### Gap between filled and empty levels and maximum shift of a host atom of point defects in crystals that contain oxygen

For 7 point defects in crystals that contain oxygen, the gap between filled and empty levels and maximum shift of a host atom shown below come from calculations with PBE, run in Quantum ESPRESSO 7.5.

| crystal | crystal structure | defect | gap between filled and empty levels (eV) | max. shift of a host atom (Å) |
|---|---|---|---|---|
| ZnO | zinc blende | Zn interstitial, cell of 33 atoms | 0.00 | 0.2 |
| AlGaIn2O6 | R3 | Li interstitial, cell of 41 atoms | 0.00 | 0.4 |
| ZrO2 | Pbcn | Zr vacancy, cell of 23 atoms | 0.03 | 0.4 |
| GeO2 | P3_121 | Ge vacancy, cell of 26 atoms | 0.29 | 0.6 |
| Ba2TaBiO6 | I4/m | Ba vacancy, cell of 29 atoms | 0.52 | 0.6 |
| LaAlO3 | I4/mcm | Al-on-La antisite, cell of 40 atoms | 3.92 | 0.5 |
| Al2O3 | R-3c | O interstitial, cell of 41 atoms | 4.71 | 0.7 |

As a rule, maximum shift of a host atom and gap between filled and empty levels rise together in this table. The tendency has exceptions, among them the Ge vacancy in GeO2 and the Al-on-La antisite in LaAlO3. Although the maximum shift of a host atom of the Ge vacancy in GeO2 is larger, at 0.6 Å against 0.5 Å, its gap between filled and empty levels is smaller: 0.29 eV against 3.92 eV. The O interstitial in Al2O3 tops the list for maximum shift of a host atom with 0.7 Å, while the Zn interstitial in ZnO comes last with 0.2 Å.